Films with (11-20) faces and their computed ionisation energy, electron affinity and band gap

We computed ionisation energy, electron affinity and band gap with vdW-DF2 in SIESTA for 8 films with (11-20) faces, and the table gives the results. For the structures, we relied on a prior relaxation with PBEsol.

```
crystal,crystal structure,film,ionisation energy (eV),electron affinity (eV),band gap (eV)
Sc3C2F(11-20),P-3m1,8.3 Å,3.04,2.6,0.44
AlIn4Sb5(11-20),R3m,9.1 Å,4.65,3.9,0.79
GaInSbAs(11-20),R3m,10.8 Å,4.76,4.2,0.51
Mn2SeS(11-20),P3m1,4.0 Å,4.96,4.8,0.19
CsNiCl3(11-20),P6_3/mmc,14.2 Å,5.43,4.7,0.75
ZnCd2HgO4(11-20),P3m1,3.5 Å,5.48,4.2,1.27
AlGaInN3(11-20),P3m1,9.8 Å,5.58,4.5,1.07
GaInN2(11-20),P3m1,6.7 Å,5.75,4.8,0.90
```

Of all entries, ZnCd2HgO4(11-20) has the largest band gap, at 1.27 eV, and Mn2SeS(11-20) the smallest, at 0.19 eV. The ionisation energy and the band gap move in the same direction for most of these crystals, with a higher ionisation energy generally meaning a larger band gap. The tendency does not hold for Mn2SeS(11-20) and AlIn4Sb5(11-20). The ionisation energy is 4.96 eV for Mn2SeS(11-20) and 4.65 eV for AlIn4Sb5(11-20), while the band gap is 0.19 eV and 0.79 eV respectively, so the band gap of Mn2SeS(11-20) is smaller. Likewise, when we compare GaInN2(11-20) with ZnCd2HgO4(11-20), we see a higher ionisation energy for GaInN2(11-20) (5.75 eV vs. 5.48 eV) together with a smaller band gap (0.90 eV vs. 1.27 eV).